Below are band gaps of 6 crystals of space group P4mm. None of the values is measured. They were computed in FLEUR with PW91. Before these calculations, each structure was relaxed with r2SCAN+rVV10. Mean atomic mass is derived from the formula. It is not an output of the calculations.

```
crystal  band gap (eV)  mean atomic mass (u)
CdPbSe2          0.000                119.39
CdSnSe2          0.000                 97.27
CdSnO2           0.457                 65.78
GeSnO2           0.587                 55.83
ZnSnO2           1.560                 54.02
MgSnO2           1.596                 43.75
```

Of the crystals listed, 3 contain cadmium. On average, their band gap is 0.152 eV. For the others it is 1.248 eV. The trend is negative. A larger band gap usually comes with a lower mean atomic mass.